Below are band gaps of 6 crystals that contain indium. The values come from HISS+SOC calculations run in the unnamed code. Geometry came from a prior HSE06 relaxation. Atomic masses were taken from the formulas. They are not calculation output.

| crystal | structure | band gap (eV) | mean atomic mass (u) |
|---|---|---|---|
| Sc3Ga4InO12 | C2/m | 5.4 | 36.0 |
| ScGa2InO6 | Imm2 | 5.1 | 39.5 |
| ScGa4In3O12 | C2/m | 4.7 | 43.0 |
| InBiO3 | R3c | 4.6 | 74.4 |
| GaInO3 | P6_3/mmc | 4.4 | 46.5 |
| ScInSe2 | R3m | 0.7 | 79.4 |

The table shows band gap falling as mean atomic mass rises. Crystals with a higher mean atomic mass mostly have a smaller band gap. The tendency does not hold for InBiO3 and GaInO3. Despite a higher mean atomic mass (74.4 u against 46.5 u), InBiO3 has a larger band gap, 4.6 eV against 4.4 eV. The largest band gap in the table belongs to Sc3Ga4InO12 (5.4 eV), the smallest to ScInSe2 (0.7 eV).